### Computed minimum optical phonon frequency, formation energy and maximum zone-centre phonon frequency without LO shift for crystals that contain silicon

Using PBE in VASP 6.6.1, minimum optical phonon frequency, formation energy and maximum zone-centre phonon frequency without LO shift were calculated for 9 crystals that contain silicon, and the table gives the results.

| crystal | min. optical phonon at Γ (cm⁻¹) | formation energy (eV/atom) | max. phonon at Γ, no LO shift (cm⁻¹) |
|---|---|---|---|
| YTaSi2O8 (I-4m2) | 125.17 | -2.961 | 1024.0 |
| ZnSiO3 (R-3) | 131.27 | -2.130 | 750.3 |
| ZrFePdSi2 (I-4m2) | 130.96 | -0.680 | 506.5 |
| Si2Ge (P-3m1) | 72.47 | 0.019 | 480.4 |
| Sc3AlSi (Pm-3m) | 58.05 | -0.140 | 468.4 |
| CoIrSiGe (P2_1) | 60.78 | -0.360 | 378.9 |
| CaPd2Si2 (I4/mmm) | 107.79 | -0.787 | 365.8 |
| ZnSiSe3 (R3c) | 59.88 | -0.244 | 330.3 |
| AgSi3 (P-6m2) | -80.37 | 0.466 | 209.6 |

Looking at the formation energy alone, the range runs from -2.961 eV/atom for YTaSi2O8 to 0.466 eV/atom for AgSi3. The minimum optical phonon frequency and the formation energy tend to move in opposite directions: a crystal whose minimum optical phonon frequency is higher usually has a lower formation energy. Against the trend, the formation energy of Si2Ge (0.019 eV/atom) is higher than that of ZnSiSe3 (-0.244 eV/atom), even though the minimum optical phonon frequency of Si2Ge is higher, 72.47 cm⁻¹ against 59.88 cm⁻¹. A clear contrast appears between ZnSiO3 and ZrFePdSi2: nearly equal in minimum optical phonon frequency (131.27 cm⁻¹, 130.96 cm⁻¹), they differ in formation energy (-2.130 eV/atom, -0.680 eV/atom). Reading the table: each phonon frequency listed with a minus sign is imaginary. Where one appears, the structure is not stable as given.